For 8 selenium-doped crystals that contain bromine, the gap between filled and empty levels and maximum atomic spin moment were obtained from PBE+D3(BJ) calculations carried out with VASP 6.6.1, and the results are collected in the following table.

\begin{tabular}{lrrrr}
\hline
crystal & crystal structure & defect & gap between filled and empty levels (eV) & max. spin moment of an atom (μB) \\
\hline
BeBr2 & Ibam & Se-doped, cell of 30 atoms & 0.98 & 0.49 \\
Ir2Br3Cl3 & Pm & Se-doped, cell of 32 atoms & 0.47 & 0.34 \\
MgBr2 & CdI2 type & Se-doped, −0.5\% biaxial strain in the (0001) plane, cell of 27 atoms & 0.45 & 0.45 \\
ZrHfBr8 & P2 & Se-doped, cell of 40 atoms & 0.41 & 0.48 \\
CdHgBr4 & P-4m2 & Se-doped, +0.75\% biaxial strain in the (001) plane, cell of 24 atoms & 0.24 & 0.48 \\
CdHgI2Br2 & P-4m2 & Se-doped, cell of 24 atoms & 0.07 & 0.48 \\
GaSBr & Pmmn & Se-doped, cell of 24 atoms & 0.05 & 0.44 \\
MgCdI2Br2 & Pmm2 & Se-doped, cell of 24 atoms & 0.00 & 0.48 \\
\hline
\end{tabular}

The gap between filled and empty levels ranges from 0.00 eV for Se-doped MgCdI2Br2 to 0.98 eV for Se-doped BeBr2. The values of the gap between filled and empty levels and the maximum atomic spin moment vary independently of each other in this table, as far as can be seen.